Computed minimum direct gaps for crystals that contain lead

For 16 crystals that contain lead we calculated the minimum direct gaps with PBE0, using PySCF. The results are collected in the table below. Structural relaxation was done separately, with PBEsol, ahead of the calculations reported here. The mean atomic mass in the table is not a calculated result. It follows directly from the formula.

```
crystal	structure	mean atomic mass (u)	minimum direct gap (eV)
PbTiO3	cubic perovskite	60.61	3.5
Si3PbC4	Pmm2	42.44	2.6
CdPbS2	P-4m2	95.93	2.6
CsPbI3	cubic perovskite	144.16	2.4
TlPbI2Cl	P4/mmm	140.17	2.4
Pb2TeSe	P3m1	155.24	1.8
Pb2TeS	R-3m	143.51	1.5
PbS	rock salt	119.63	1.4
Pb3Te2S	P-3m1	151.48	1.4
PbSe	rock salt	143.09	1.4
Pb2SeS	R-3m	131.36	1.3
Pb3Se2S	Immm	135.27	1.3
Pb2TeS	P3m1	143.51	1.1
GePb2Se3	P-3m1	120.66	0.9
Sn2Pb2Te3Se	C2/m	139.20	0.7
SnPb3S4	P4/mmm	108.57	0.5
```

The largest minimum direct gap in the table belongs to PbTiO3, and the smallest minimum direct gap belongs to SnPb3S4. Knowing the minimum direct gap of a crystal in this set does not tell you much about its mean atomic mass.